## Table of elastic constant C12 and Poisson's ratio for crystals of three elements

This table contains 10 crystals of three elements. Their elastic constant C12 and Poisson's ratio were computed with MACE-MPA-0 in MACE.

```
crystal	structure	C12 (GPa)	Poisson's ratio
ZrZn2Ga	P4/mmm	90.7	0.244
Hf5GeN8	F-43m	154.9	0.299
Hf5SnN8	R-3m	135.9	0.319
Ga2TeS	P4/mmm	43.5	0.297
Al2CoCu	R3m	104.3	0.336
Ta2CuW	P4/mmm	183.4	0.340
HfRu2Ge	P4/mmm	149.1	0.308
HfSiO4	F-43m	97.0	0.410
TiNb2N3	I4/mmm	287.6	0.327
CdCN2	R-3m	62.4	0.381
```

The Poisson's ratio ranges from 0.244 for ZrZn2Ga to 0.410 for HfSiO4. Within this set, the Poisson's ratio gives no clear indication of the elastic constant C12. Nearly equal Poisson's ratio (0.299 for Hf5GeN8, 0.297 for Ga2TeS) does not imply similar elastic constant C12 here, as the values of 154.9 GPa and 43.5 GPa show.